Here we have 10 films with (101) faces, and for each of them the mean nearest-neighbour distance and surface energy as calculated with MACE-MPA-0. The calculations were run in MACE.

```
crystal         crystal structure    film  mean nearest-neighbour distance (Å)  surface energy (J/m²)
TlNi2S2(101)               I4/mmm   3.6 Å                                 2.34                    0.3
Sc2BiBrO4(101)             P4/mmm  10.8 Å                                 2.14                    0.4
Ce2BiO2(101)               I4/mmm   3.8 Å                                 2.40                    0.6
BaFe2As2(101)              I4/mmm   3.7 Å                                 2.55                    0.9
CaCo2As2(101)              I4/mmm  11.2 Å                                 2.43                    1.0
LaRu2P2(101)               I4/mmm  11.3 Å                                 2.49                    1.3
IrO2(101)                  rutile   5.2 Å                                 1.92                    1.5
CaFe2P2(101)               I4/mmm   3.6 Å                                 2.37                    1.6
Ta2Co(101)                 I4/mcm   9.5 Å                                 2.52                    2.6
Ni2B(101)                  I4/mcm   6.5 Å                                 2.02                    2.7
```

The mean nearest-neighbour distance and the surface energy do not appear to be connected in any evident way here. The highest surface energy in the table belongs to Ni2B(101), at 2.7 J/m², and the lowest to TlNi2S2(101), at 0.3 J/m².